### Formation energy and lattice parameter b of crystals of space group Cmce

For 8 crystals of space group Cmce, the formation energy and lattice parameter b were computed at the LDA level with SIESTA 5.4.2. The table gives the results.

| crystal | formation energy (eV/atom) | b (Å) |
|---|---|---|
| RuGe2 | -0.0934 | 5.709 |
| NiGe2 | -0.2051 | 5.688 |
| CoGe2 | -0.2227 | 5.566 |
| PdGe2 | -0.2593 | 5.956 |
| PtGe2 | -0.2985 | 5.987 |
| Li3InO2 | -1.4623 | 6.417 |
| Ca2IrO4 | -2.5743 | 5.247 |
| Ca2TaO4 | -3.3960 | 5.345 |

The formation energy is highest for RuGe2 at -0.0934 eV/atom and lowest for Ca2TaO4 at -3.3960 eV/atom. Across the table, the lattice parameter b and the formation energy vary without a clear connection. Crystals that contain germanium (5 in the table) reach a mean formation energy of -0.2158 eV/atom, compared with -2.4775 eV/atom for the rest. The formation energy decreases throughout the series NiGe2 -0.2051 eV/atom, PdGe2 -0.2593 eV/atom, PtGe2 -0.2985 eV/atom, in which only one element changes down a group.